This table holds the densities of states near the Fermi level of 21 crystals of space group P3m1 that contain nitrogen. The numbers come from r2SCAN calculations run in VASP. Structure relaxation was a separate step. It used another method, PBEsol. The mean atomic mass is taken from the formula. It is not a result of the calculations.

```
crystal,mean atomic mass (u),DOS within 0.2 eV of the Fermi level (states/eV per atom)
Al2B2SbN3,29.9,0.19
Ti3GaN4,33.7,0.56
V3CrMoN5,37.1,0.48
ZrTiVN3,38.7,0.48
TiNbCrN3,39.1,0.34
BSbN2,40.1,0.22
InB3As2N2,40.6,0.05
AlB3Sb2N2,41.4,0.13
Al4SbAsN2,41.6,0.26
Ti2SnCN2,42.4,0.24
Nb2CN,53.0,0.65
Nb3RuN4,54.5,0.39
AlWCN,59.2,0.23
NbMoN,67.6,0.59
AlInSbN,69.4,0.21
GaIn3As2N2,74.0,0.09
TaMoN2,76.2,0.60
VW3CN3,82.1,0.43
ZrHfTaN3,82.1,0.34
Ta3Nb3CN2,95.7,0.36
HfWCN,97.1,0.36
```

Mean atomic mass and density of states near the Fermi level seem unrelated in this set of crystals. Neither follows the other in a clear way. Of the crystals listed, 3 contain indium. Their density of states near the Fermi level averages 0.12 states/eV per atom, against 0.38 states/eV per atom for the others.